For 9 crystals that contain potassium, I calculated the band gaps with HSEsol in the unnamed plane-wave code, and the results are in the table below. For the geometries, I used structures relaxed with PBE. Only the mean atomic mass is not a result of the calculations, since it follows from the formula.

```
crystal      structure  band gap (eV)  mean atomic mass (u)
KBa4Bi3O        I4/mcm            1.2                136.82
KTaAl2O6          P4mm            1.6                 37.00
K2NaAlAs2         Ibam            1.6                 46.34
KBa4P3O         I4/mcm            1.9                 77.48
KLaSn2O6         Fm-3m            2.7                 51.14
KTaBi2O6          P4mm            2.7                 73.40
CsKPtBr3Cl3        R3m            2.7                 79.24
K4TaSbO6            P3            4.1                 46.26
KLaHf2O6         Fm-3m            4.5                 63.10
```

In terms of band gap, the range runs from 1.2 eV for KBa4Bi3O up to 4.5 eV for KLaHf2O6. No clear link shows up between the mean atomic mass and the band gap in this set. With 46.34 u for K2NaAlAs2 and 46.26 u for K4TaSbO6, the mean atomic mass is close, but the band gap comes out at 1.6 eV and 4.1 eV respectively.